Maximum gap near the Fermi level and outward shift of the neighbours for point defects in crystals that contain indium

Listed here are 6 point defects in crystals that contain indium with their maximum gap near the Fermi level and outward shift of the neighbours. All values were calculated with PBE in Quantum ESPRESSO.

| crystal | crystal structure | defect | max. gap near the Fermi level (eV) | mean outward shift of neighbours (Å) |
|---|---|---|---|---|
| In2AsP | P-4m2 | P vacancy, cell of 31 atoms | 0.5 | -0.21 |
| InAlN2 | P3m1 | Al-on-In antisite, cell of 36 atoms | 1.0 | -0.20 |
| VInO4 | P2/c | V-on-In antisite, cell of 24 atoms | 1.4 | -0.19 |
| AlIn3O6 | R3 | Al-on-In antisite (site 2 of 3), cell of 40 atoms | 1.6 | -0.18 |
| InAgO2 | R-3m | Ag vacancy, cell of 27 atoms | 0.6 | 0.04 |
| Al2GaInO6 | R3 | In-on-Al antisite (site 2 of 2), cell of 40 atoms | 2.9 | 0.17 |

There is a tendency for the outward shift of the neighbours to be larger where the maximum gap near the Fermi level is larger. One case against the tendency: the V-on-In antisite in VInO4, with a larger maximum gap near the Fermi level than the Ag vacancy in InAgO2 (1.4 eV against 0.6 eV), has an outward shift of the neighbours of -0.19 Å, which is smaller than the 0.04 Å of the Ag vacancy in InAgO2.